**Calculated band gap, mean nearest-neighbour distance and electron affinity of films that contain gallium**

Calculated band gap, mean nearest-neighbour distance and electron affinity for 10 films that contain gallium. Method: PBEsol. Code: VASP.

| crystal | crystal structure | film | band gap (eV) | mean nearest-neighbour distance (Å) | electron affinity (eV) |
|---|---|---|---|---|---|
| GaAlN2(11-20) | R3m | 9.4 Å | 2.04 | 1.8633 | 3.699 |
| Ga3AlN4(11-20) | P3m1 | 7.9 Å | 1.91 | 1.8766 | 3.889 |
| GaAlP2(100) | Pmn2_1 | 3.8 Å | 2.04 | 2.2897 | 3.867 |
| AlGa3AsP3(11-20) | R3m | 5.8 Å | 0.28 | 2.3513 | 5.093 |
| Ga3AsP2(010) | Cm | 11.7 Å | 0.94 | 2.3548 | 4.209 |
| Al2Ga2InP5(100) | I-4m2 | 7.8 Å | 1.05 | 2.3568 | 4.299 |
| AlGaAsP(11-20) | P3m1 | 5.9 Å | 0.93 | 2.3693 | 4.572 |
| Ga3As2P(100) | I-4m2 | 7.9 Å | 0.93 | 2.3866 | 4.110 |
| Ga5InAs6(10-10) | P31m | 18.2 Å | 0.77 | 2.4520 | 4.130 |
| GaIn2As2P(010) | Imm2 | 8.3 Å | 0.81 | 2.5034 | 4.090 |

Electron affinity runs from 3.699 eV for GaAlN2(11-20) up to 5.093 eV for AlGa3AsP3(11-20). Trend: larger electron affinity, smaller band gap. It holds for most rows, not all.

Compare Al2Ga2InP5(100) and GaIn2As2P(010). Al2Ga2InP5(100) has the larger electron affinity, 4.299 eV against 4.090 eV. But its band gap is larger, 1.05 eV against 0.81 eV. Average electron affinity: 4.367 eV over the 6 crystals that contain arsenic, 3.938 eV over all others.